Using HSE06 in the unnamed code, we obtained the band gaps of 12 crystals that contain oxygen. The table shows them. The crystal structures were relaxed with PBE beforehand. Unlike the other columns, the mean atomic mass needs no calculation. The formula gives it.

```
crystal             band gap (eV)  mean atomic mass (u)
AgO (P4_2/mmc)               0.00                 61.93
Sr2ZrRuO6 (P4/mmm)           0.00                 46.35
SnSO (Pna2_1)                0.99                 55.59
ZrSnPb2O6 (I4mm)             3.41                 72.03
MgMnO3 (R-3)                 3.79                 25.45
BaO2 (I4/mmm)                3.86                 56.44
KLiTa2O6 (R32)               3.93                 50.39
ScGaO3 (Cm)                  4.49                 32.54
TaAlO4 (P-4m2)               4.49                 45.32
Sr2ZrHfO6 (P4/mmm)           4.96                 54.09
Gd2O3 (R-3c)                 5.34                 72.50
Gd4LuSc3O12 (P-1)            6.05                 56.54
```

Here, knowing the band gap says little about the mean atomic mass. The band gap of MgMnO3 (3.79 eV) is close to that of BaO2 (3.86 eV). The mean atomic mass, however, is 25.45 u for MgMnO3 and 56.44 u for BaO2.

Whether every crystal here can be made is not settled by these calculations. Some are hypothetical.